**Crystals of two elements: calculated formation energy, Poisson's ratio and longitudinal speed of sound**

Below are 8 crystals of two elements. For each one, GPAW calculations at the PBEsol level give the formation energy, Poisson's ratio and longitudinal speed of sound shown.

| crystal | formation energy (eV/atom) | Poisson's ratio | longitudinal speed of sound (km/s) |
|---|---|---|---|
| GeC (zinc blende) | 0.3751 | 0.19 | 8.170 |
| Si5Ge3 (P-43m) | 0.0201 | 0.22 | 6.759 |
| FeNi (P4/mmm) | -0.0573 | 0.29 | 6.348 |
| SrAl2 (P6/mmm) | -0.1993 | 0.20 | 4.730 |
| TiNi3 (Cu3Au type) | -0.4976 | 0.28 | 6.650 |
| SnS (Pnma) | -0.5038 | 0.24 | 3.606 |
| HfNi2 (cubic Laves) | -0.5048 | 0.30 | 5.128 |
| YS (rock salt) | -2.1672 | 0.29 | 5.881 |

The formation energy is highest for GeC, at 0.3751 eV/atom, and lowest for YS, at -2.1672 eV/atom. As the Poisson's ratio rises, the formation energy tends to fall. FeNi and SnS go against the tendency. The Poisson's ratio of FeNi is higher (0.29, compared with 0.24), and still its formation energy is higher: -0.0573 eV/atom compared with -0.5038 eV/atom.